For this exercise we calculated the band gaps of 15 crystals that contain selenium with HSE06@PBE, using GPAW, and collected the results in the table. The crystal structures had been relaxed with PBE before these calculations. No calculation is behind the mean atomic mass. The formula of each crystal determines it.

\begin{tabular}{lrrr}
\hline
crystal & structure & band gap (eV) & mean atomic mass (u) \\
\hline
GePb2SeS2 & P3m1 & 0.82 & 105.02 \\
SnPb2Te2Se & Imm2 & 0.95 & 144.55 \\
Zn2SeO & Cmmm & 1.10 & 56.43 \\
Zn2Cd2TeSe3 & Pmm2 & 1.14 & 90.01 \\
Zn2Cd3TeSe4 & Cm & 1.37 & 91.15 \\
MgCd2TeSe2 & P3m1 & 1.39 & 89.11 \\
In2CdSe4 & I-42m & 1.45 & 93.99 \\
Zn3CdTeSe2S & Cmm2 & 1.63 & 78.27 \\
NaBiSe2 & Fd-3m & 1.95 & 97.48 \\
Mg3Zn3Hg2Se4S4 & P1 & 2.02 & 69.65 \\
Al2SeS & Pmn2\_1 & 2.47 & 41.25 \\
MgZnSe2 & Pmc2\_1 & 2.72 & 61.91 \\
ZrSe2 & I-42d & 2.75 & 83.06 \\
Mg2SeS & Pmn2\_1 & 3.55 & 39.91 \\
ZnH2SeO5 & C2/c & 4.70 & 25.15 \\
\hline
\end{tabular}

Compare the mean atomic mass with the band gap: where the first is higher, the second is usually smaller. Compare NaBiSe2 with Zn2SeO. Although NaBiSe2 has the higher mean atomic mass of the two (97.48 u against 56.43 u), its band gap of 1.95 eV is larger than the 1.10 eV of Zn2SeO.